# Calculated minimum direct gaps of crystals that contain arsenic

This table collects calculated minimum direct gaps for 10 crystals that contain arsenic, obtained with G0W0@PBE in VASP 6.6.1. The structures were not relaxed with the method used here but with LDA. The mean atomic mass is given by the composition and needs no calculation.

| crystal | mean atomic mass (u) | minimum direct gap (eV) |
|---|---|---|
| Al3AsP2 (I-4m2) | 36.3 | 2.570 |
| Al2InAs3 (I-4m2) | 65.6 | 2.028 |
| Ga3As2P (I-4m2) | 65.0 | 1.963 |
| AlAs (wurtzite) | 51.0 | 2.689 |
| Al2SbAs (R3m) | 62.7 | 1.379 |
| Ga2AsP (P-4m2) | 61.3 | 2.036 |
| In2AsP (P-4m2) | 83.9 | 0.783 |
| FeAs2 (Pnnm) | 68.6 | 0.681 |
| AlIn3As4 (Cm) | 83.9 | 0.991 |
| Al2SbAs (P3m1) | 62.7 | 1.275 |

A larger minimum direct gap mostly goes with a lower mean atomic mass in this table. Al2InAs3 has a larger minimum direct gap than Al2SbAs (P3m1), 2.028 eV against 1.275 eV. Its mean atomic mass is nevertheless higher, 65.6 u against 62.7 u.